**Elastic constant C11, band gap, formation energy and transverse speed of sound of crystals of three elements from calculation**

Below are the calculated elastic constant C11, band gap, formation energy and transverse speed of sound of 19 crystals of three elements. All values come from revPBE calculations in SIESTA 5.4.2.

```
crystal          structure  C11 (GPa)  band gap (eV)  formation energy (eV/atom)  transverse speed of sound (km/s)
CsHg4As3            P4/mmm       51.8           0.00                      -0.251                              0.98
TiNbC2              P4/mmm      535.7           0.00                      -0.804                              5.71
SiPbO3    cubic perovskite      246.5           0.95                      -1.605                              3.58
ZrTiC2              P4/mmm      435.6           0.00                      -0.848                              5.36
CsNaF2                R-3m       42.7           5.57                      -2.761                              1.82
ReWO6               P4/mmm      633.6           0.00                      -1.885                              4.24
Zr4HfN5               I4/m      471.8           0.00                      -1.824                              4.16
ScInO3    cubic perovskite      220.1           0.00                      -1.757                              2.85
TiWC2               P4/mmm      576.4           0.00                      -0.487                              4.59
NbSF2               P4/mmm      236.3           0.00                      -2.170                              3.62
SnCO4                  I-4       79.6           2.44                      -1.007                              2.20
CrWO6               P4/mmm      524.9           0.00                      -1.625                              4.64
ZnSiN2                P3m1      282.1           0.61                      -0.464                              4.29
SnSiO4               F-43m      104.8           2.25                      -1.623                              2.48
RuMoN2               P-3m1      390.3           0.00                       0.067                              3.37
ScGaO3                 R32      295.7           3.50                      -2.505                              3.96
CdPbTe2               R-3m       60.5           0.00                      -0.362                              1.57
LiBiO3                 R-3      139.2           0.78                      -1.003                              1.79
ZrHfN2              P4/mmm      428.8           0.00                      -1.800                              3.76
```

The elastic constant C11 and the transverse speed of sound tend to rise together: a higher elastic constant C11 usually comes with a higher transverse speed of sound. ReWO6 does not follow this tendency: its elastic constant C11 is higher than that of ZrTiC2 (633.6 GPa compared with 435.6 GPa), yet its transverse speed of sound is lower (4.24 km/s compared with 5.36 km/s). Among these crystals, the elastic constant C11 is highest for ReWO6, at 633.6 GPa, and lowest for CsNaF2, at 42.7 GPa. A mean elastic constant C11 of 578.3 GPa is found for the 3 crystals that contain tungsten, against 251.3 GPa for the remaining ones.

Results with revPBE usually underestimate band gaps relative to measurement.